UPET calculations at the PET-OMAD-S level gave the elastic constant C12 and Debye temperature of the 13 crystals that contain lead listed here.

```
crystal    structure  C12 (GPa)  elastic Debye temperature (K)
Pb3SeS2       I4/mmm       59.8                          193.0
PbBi          P4/mmm       35.6                           98.0
WPb2          P6_222       72.9                          191.7
SnPb2S3        P-3m1       27.7                          216.8
SiGe2Pb        I-42d       42.1                          235.6
CdPbS2          R-3m       51.6                          225.7
LaAgPb2       P4/nmm       43.2                          155.0
Ni3Pb2S2        R-3m       55.1                          212.5
Sc3PbB         Pm-3m       24.2                          410.7
Ge4SnPb         P3m1       33.4                          208.6
Nb2PbO6        P-31m      116.4                          339.5
CdPb2Te2S      P-3m1       34.8                          174.2
Si4GePbN8        R3m      168.4                          770.5
```

Elastic constant C12 and Debye temperature show no clear relation in this table. The elastic constant C12 ranges from 24.2 GPa for Sc3PbB to 168.4 GPa for Si4GePbN8.